# Table of crystals of space group I4/mmm that contain silicon with formation energy and mean nearest-neighbour distance

Here are 6 crystals of space group I4/mmm that contain silicon with their formation energy and mean nearest-neighbour distance. These values come from HSE06 calculations run in the unnamed plane-wave code. Keep in mind that the mean atomic mass comes from the formula, not from the calculations.

| crystal | formation energy (eV/atom) | mean atomic mass (u) | mean nearest-neighbour distance (Å) |
|---|---|---|---|
| Sr2SiO4 | -2.884 | 38.2 | 2.02 |
| ZrCo2Si2 | -0.678 | 53.1 | 2.34 |
| Cd2SiO4 | -1.643 | 45.3 | 1.92 |
| TiCo2Si2 | -0.460 | 44.4 | 2.30 |
| W3Si4 | -0.311 | 94.8 | 2.57 |
| SiPb2O4 | -1.619 | 72.4 | 2.02 |

If you sort by mean nearest-neighbour distance, W3Si4 comes out on top with 2.57 Å and Cd2SiO4 at the bottom with 1.92 Å. As a rough rule, crystals with a higher formation energy here also tend to have a larger mean nearest-neighbour distance, though not in every case. Compare Cd2SiO4 with Sr2SiO4. Although Cd2SiO4 has the higher formation energy, -1.643 eV/atom against -2.884 eV/atom, its mean nearest-neighbour distance of 1.92 Å is smaller than that of Sr2SiO4, 2.02 Å.